**Table of band gap, electron affinity and ionisation energy for films with (110) faces**

For 10 films with (110) faces, band gap, electron affinity and ionisation energy were calculated with PBE using SIESTA 5.4.2 and are tabulated below. Structures were relaxed beforehand with r2SCAN.

| crystal | crystal structure | film | band gap (eV) | electron affinity (eV) | ionisation energy (eV) |
|---|---|---|---|---|---|
| YN(110) | rock salt | 10.3 Å | 0.542 | 1.915 | 2.456 |
| ZrCoSb(110) | half-Heusler | 4.3 Å | 0.165 | 3.436 | 3.601 |
| Sc4InN5(110) | I4/mmm | 9.1 Å | 0.864 | 2.754 | 3.617 |
| GaSb(110) | zinc blende | 8.8 Å | 0.648 | 3.773 | 4.421 |
| Ba2YNbO6(110) | Fm-3m | 6.0 Å | 2.644 | 2.082 | 4.725 |
| AlAs(110) | zinc blende | 10.0 Å | 0.870 | 4.355 | 5.225 |
| MgO(110) | zinc blende | 21.2 Å | 3.000 | 2.236 | 5.236 |
| Al2AsP(110) | Pmn2_1 | 10.2 Å | 1.735 | 3.600 | 5.335 |
| Cs2PtBr6(110) | Fm-3m | 15.6 Å | 1.195 | 4.966 | 6.160 |
| GeO2(110) | rutile | 12.5 Å | 1.546 | 6.176 | 7.722 |

Where the ionisation energy is higher, the band gap is mostly larger as well. The trend does not hold for Cs2PtBr6(110) and Ba2YNbO6(110). Cs2PtBr6(110) has the higher ionisation energy, 6.160 eV against 4.725 eV, but its band gap is smaller, 1.195 eV against 2.644 eV. GeO2(110) and MgO(110) also depart from the tendency: the ionisation energy of GeO2(110) is higher (7.722 eV against 5.236 eV), but its band gap is smaller (1.546 eV against 3.000 eV). The highest ionisation energy belongs to GeO2(110), at 7.722 eV. The lowest ionisation energy belongs to YN(110), at 2.456 eV.